The bulk modulus and Young's modulus shown here were obtained from Stillinger-Weber calculations in LAMMPS for 14 crystals that contain zinc. The mean atomic mass followed from the formula and was therefore not one of the calculated results.

```
crystal         structure  bulk modulus (GPa)  mean atomic mass (u)  Young's modulus (GPa)
ZnCd3HgTe5             P1                44.5                124.12                  49.46
Zn2CdHg2Te5            Cm                46.8                128.23                  47.33
Zn2Cd4Te4SeS           C2                51.1                100.15                  60.76
ZnHg3Te2SeS            Cm                54.5                129.17                  48.91
ZnCd3HgSe5             Cc                55.9                 99.81                  72.65
ZnCdHgSe3          C222_1                56.6                102.55                  65.56
ZnCd3Se4               Pm                57.1                 89.81                  79.46
Zn3Cd3Te2Se2S2         Pm                64.1                 84.22                  80.57
ZnCd3SeS3              Cm                64.4                 72.22                  95.62
Zn2Cd2TeSeS2      P-42_1m                65.8                 78.28                  84.77
Zn3Te2Se             C222                68.0                 88.39                  73.32
Zn3Te2Se             Imm2                69.1                 88.39                  74.62
Zn4Cd4TeSeS6         Fmm2                69.4                 69.38                  83.72
Zn5CdSe2S4             Cm                78.5                 60.46                  87.84
```

When the crystals were compared, those with a higher Young's modulus mostly had a lower mean atomic mass. This did not hold for ZnCd3Se4 and Zn3Te2Se (C222). The Young's modulus of ZnCd3Se4 was higher, 79.46 GPa against 73.32 GPa, yet its mean atomic mass was higher, 89.81 u against 88.39 u.